### Overview of volume per atom and density in crystals of space group R-3 that contain oxygen

For 13 crystals of space group R-3 that contain oxygen, we calculated the volume per atom and density with MACE-MPA-0+D3(BJ) in MACE 0.3.16, and the results are collected below. The mean atomic mass was worked out from the formula of each crystal, not from the calculations.

| crystal | volume per atom (Å³) | density (g/cm³) | mean atomic mass (u) |
|---|---|---|---|
| La2MnZnO6 | 12.0 | 6.826 | 49.4 |
| LuSbO3 | 15.3 | 7.462 | 68.9 |
| CaLa2MnO6 | 13.1 | 5.926 | 46.9 |
| In6WO12 | 12.7 | 7.354 | 56.0 |
| CaSnBi2O6 | 15.1 | 7.383 | 67.3 |
| Ba2ScBiO6 | 15.0 | 6.929 | 62.5 |
| Sc2O3 | 12.3 | 3.711 | 27.6 |
| Li2TaPO6 | 9.0 | 5.932 | 32.2 |
| ZnSnO3 | 11.7 | 6.615 | 46.4 |
| MgSiO3 | 8.8 | 3.770 | 20.1 |
| Li8HfO6 | 8.7 | 4.189 | 22.0 |
| KTaO3 | 15.4 | 5.783 | 53.6 |
| La2CrFeO6 | 12.2 | 6.566 | 48.2 |

The density is highest for LuSbO3 and lowest for Sc2O3, at 7.462 g/cm³ and 3.711 g/cm³ respectively. The density and the mean atomic mass go roughly together in this table, in that a higher density usually comes with a higher mean atomic mass.

This does not hold for ZnSnO3 and KTaO3. The density of ZnSnO3 is higher (6.615 g/cm³ against 5.783 g/cm³), but its mean atomic mass of 46.4 u is lower than the 53.6 u of KTaO3. The lower density of KTaO3 comes from the room its atoms take up. They occupy 15.4 Å³ each, compared with 11.7 Å³ in ZnSnO3, which more than offsets their greater mass.